## Electronic permittivity and heat capacity at 300 K of crystals that contain caesium

This table gathers calculated electronic permittivity and heat capacity at 300 K for 16 crystals that contain caesium. The calculations were done in Quantum ESPRESSO with PBEsol.

| crystal | structure | electronic relative permittivity | isobaric heat capacity at 300 K (J/(K·mol of atoms)) |
|---|---|---|---|
| CsCaH3 | cubic perovskite | 3.666 | 16.8 |
| Cs2PdC2 | P-3m1 | 5.392 | 21.6 |
| CsCdF3 | cubic perovskite | 2.706 | 23.6 |
| Cs2NaYF6 | Fm-3m | 2.338 | 24.0 |
| CsLiSe | P4/nmm | 4.601 | 24.3 |
| CsCdCl3 | cubic perovskite | 3.594 | 25.0 |
| CsCl | rock salt | 2.498 | 25.9 |
| CsRbCl2 | P4/mmm | 2.444 | 26.0 |
| CsK3Br4 | Pm-3m | 2.626 | 26.1 |
| CsBr | rock salt | 2.657 | 26.2 |
| CsRb3I4 | Pm-3m | 2.871 | 26.3 |
| CsBr | CsCl type | 3.180 | 27.2 |
| CsI | CsCl type | 3.504 | 27.2 |
| Cs3BrCl2 | P-3m1 | 2.555 | 27.3 |
| Cs2RbI3 | P-3m1 | 3.461 | 27.5 |
| CsRb2I3 | P-3m1 | 3.416 | 27.5 |

Compare Cs2NaYF6 and CsLiSe. Their heat capacities at 300 K are close, at 24.0 J/(K·mol of atoms) and 24.3 J/(K·mol of atoms), while the electronic permittivity is 2.338 for Cs2NaYF6 and 4.601 for CsLiSe. In this table the heat capacity at 300 K and the electronic permittivity are not related in any clear way. The 4 crystals that contain iodine have a mean heat capacity at 300 K of 27.1 J/(K·mol of atoms), the others one of 24.5 J/(K·mol of atoms).